VASP calculations at the PBE+D3(BJ) level were carried out for 6 crystals that contain selenium, and the resulting volume per atom and density are tabulated below.

| crystal | volume per atom (Å³) | density (g/cm³) |
|---|---|---|
| ZrHf4Se10 (P-3m1) | 24.27 | 7.275 |
| Hf2VSe6 (C2/m) | 22.37 | 7.274 |
| ReMoSeS3 (P-6m2) | 17.55 | 7.213 |
| VPtSe2S2 (P-3m1) | 18.68 | 6.935 |
| ZrSnSe3S (Pm) | 24.73 | 5.360 |
| ZrHfSeS5 (Pm) | 20.60 | 5.127 |

No systematic connection is found between the volume per atom and the density of the crystals listed. Density is obtained as the mean atomic mass divided by the volume per atom. With the mass in u and the volume in Å³, the quotient is multiplied by 1.6605 to give g/cm³. Averaged over the 3 crystals that contain zirconium, the density is 5.921 g/cm³. For the other crystals the average is 7.141 g/cm³. Of all entries, the density is highest for ZrHf4Se10 (7.275 g/cm³) and lowest for ZrHfSeS5 (5.127 g/cm³).